### Calculated band gaps of crystals that contain cadmium

Here we look at 8 crystals that contain cadmium. Their band gaps, given in the table, come from calculations with LDA (VWN) carried out in FLEUR MaX-R8.1. The crystal structures used here had been relaxed beforehand with another method, rVV10. Unlike the other columns, the mean atomic mass needs no calculation of this kind, since it follows from the formula.

| crystal | structure | mean atomic mass (u) | band gap (eV) |
|---|---|---|---|
| CdI2 | P3m1 | 122.07 | 1.976 |
| CdGeS2 | P4/mmm | 62.29 | 0.000 |
| CdI2 | CdI2 type | 122.07 | 1.966 |
| CdSnS2 | P4/mmm | 73.81 | 0.000 |
| CdSnO2 | P4mm | 65.78 | 0.729 |
| CdI2 | R-3m | 122.07 | 1.981 |
| CdI2 | P6_3mc | 122.07 | 1.933 |
| CdPbS2 | P4/mmm | 95.93 | 0.000 |

Broadly speaking, the crystals with a larger band gap are also those with a higher mean atomic mass, though the link is a tendency rather than a rule. A case that runs against it is CdSnO2, whose band gap of 0.729 eV exceeds the 0.000 eV of CdPbS2, while its mean atomic mass of 65.78 u is lower than the value for CdPbS2, 95.93 u. We expect the band gaps from LDA (VWN) to be somewhat smaller than measured ones, as is usually the case.